# Table of density of states near the Fermi level and Fermi velocity for crystals of space group Pmm2

Below are 10 crystals of space group Pmm2. Their density of states near the Fermi level and Fermi velocity come from calculations with r2SCAN in Quantum ESPRESSO. The crystal structures were relaxed with PBEsol before these calculations. We did not calculate the mean atomic mass. It comes directly from the formula of each crystal.

| crystal | mean atomic mass (u) | DOS within 0.2 eV of the Fermi level (states/eV per atom) | mean Fermi velocity (×10⁵ m/s) |
|---|---|---|---|
| Co3Ir | 92.3 | 0.8 | 3.44 |
| Li2ScTa | 59.9 | 0.7 | 3.39 |
| NbCrN2 | 43.2 | 0.5 | 2.74 |
| AgAuPt2 | 173.8 | 0.4 | 7.52 |
| HfSiC2 | 57.6 | 0.3 | 6.23 |
| Ti3Zn | 52.2 | 0.9 | 1.60 |
| Li2TiTa | 60.7 | 0.6 | 4.29 |
| TaSiC2 | 58.3 | 0.3 | 4.03 |
| Li2HfTa | 93.3 | 0.6 | 4.81 |
| Ni2AgAu | 105.6 | 1.0 | 2.74 |

Crystals with a higher density of states near the Fermi level mostly have a lower Fermi velocity. This is a trend, not a strict rule. Co3Ir does not fit the trend when compared with NbCrN2. It has the higher density of states near the Fermi level of the two (0.8 states/eV per atom and 0.5 states/eV per atom). However, its Fermi velocity is higher (3.44 ×10⁵ m/s and 2.74 ×10⁵ m/s). AgAuPt2 has the highest Fermi velocity in the table, at 7.52 ×10⁵ m/s. Ti3Zn has the lowest Fermi velocity, at 1.60 ×10⁵ m/s.